# Computed Young's moduli for crystals that contain magnesium

The Young's moduli of the 11 crystals that contain magnesium in the following table are calculated values, obtained with LDA as implemented in VASP. The column of mean atomic masses is taken from the formulas and does not come from the calculations.

```
crystal    structure  mean atomic mass (u)  Young's modulus (GPa)
Mg2SiSnN4        I-4                    31                  205.5
MgCdS2          P3m1                    50                   48.6
Mg4Te3Se       P-43m                    70                   34.8
Mg3ZnO4       P4/mmm                    25                  295.8
MgO         P4_2/mnm                    20                   99.6
MgZn2Se3        Imm2                    65                   62.9
MgTiB4          Pmmm                    19                  458.3
MgSn2Br6       P-31m                    82                   31.0
MgGeN2           R3m                    31                  190.8
CsKMgSe2       P-4m2                    71                   26.0
Mg2ZrSnO6     P4/mmm                    35                  195.6
```

In general, a higher mean atomic mass goes along with a lower Young's modulus in this set. This is not without exceptions. Mg2SiSnN4, whose mean atomic mass of 31 u is higher than that of MgO (20 u), has a Young's modulus of 205.5 GPa, which is higher than the 99.6 GPa of MgO.

The Young's modulus is highest for MgTiB4, at 458.3 GPa, and lowest for CsKMgSe2, at 26.0 GPa. For the 3 crystals that contain selenium, the mean Young's modulus comes to 41.2 GPa, and for the others to 190.7 GPa.